### Point defects in crystals that contain platinum: change in volume per atom and distance to the site's neighbours

Listed below are 9 point defects in crystals that contain platinum together with their change in volume per atom and distance to the site's neighbours. All values were obtained from EAM calculations performed in LAMMPS 22 Jul 2025.

\begin{tabular}{lrrrr}
\hline
crystal & crystal structure & defect & change in volume (\%) & mean distance to neighbours (Å) \\
\hline
Fe3Ni8Pt & Pmmm & 3.12\% Co & 0.0 & 2.5027 \\
Co2NiPt & P3m1 & 25\% Fe & -2.4 & 2.5528 \\
NiCu9Pt2 & P4/mmm & 5.56\% Au & 1.9 & 2.5755 \\
Fe5CoNi2Pt2 & Pmm2 & 20\% Cu & 0.0 & 2.5771 \\
FeNiPt & P3m1 & 25\% Co, −1\% biaxial strain in the (0001) plane & -0.1 & 2.5917 \\
CoNiPt2 & Pmmm & 12.5\% Al & 1.2 & 2.6751 \\
AlPt3 & Cu3Au type & Fe-doped, cell of 32 atoms & -1.0 & 2.7206 \\
PdPt & P4/mmm & 6.25\% Fe, −0.75\% biaxial strain in the (001) plane & -0.7 & 2.7215 \\
TiPt3 & P6\_3/mmc & Au-doped, cell of 32 atoms & 0.5 & 2.8213 \\
\hline
\end{tabular}

Within the table, the change in volume per atom is largest for NiCu9Pt2 with 5.56% Au, at 1.9 %, and smallest for Co2NiPt with 25% Fe, at -2.4 %. In this table, the change in volume per atom and the distance to the site's neighbours show no clear relation.